Computed values for crystals that contain arsenic: formation energy and bulk modulus

Calculations with PBEsol in VASP give the formation energy and bulk modulus of the 10 crystals that contain arsenic listed in the table below.

```
crystal	structure	formation energy (eV/atom)	bulk modulus (GPa)
Li4Mg3ZnAs4	P-43m	-0.67	51.3
LiAsSe2	P4/mmm	-0.49	66.2
Ga3As2P	I-4m2	-0.34	74.0
Al3In2As4P	Imm2	-0.34	68.2
In3As2P	I-4m2	-0.19	59.1
GaAlAs2	P4/mmm	-0.14	86.6
Al2Ga2Sb3As	R3m	-0.14	55.2
In2AsP	P4/mmm	-0.03	76.6
SiAs2	Pa-3	-0.01	90.5
Ga3InAs4	Pm-3m	-0.01	78.9
```

A higher bulk modulus mostly goes together with a higher formation energy in this table, although some crystals depart from this. Exceptions exist, and Ga3As2P and Al2Ga2Sb3As provide one. Although Ga3As2P has the higher bulk modulus of the two, 74.0 GPa against 55.2 GPa, its formation energy of -0.34 eV/atom is lower than that of Al2Ga2Sb3As, -0.14 eV/atom.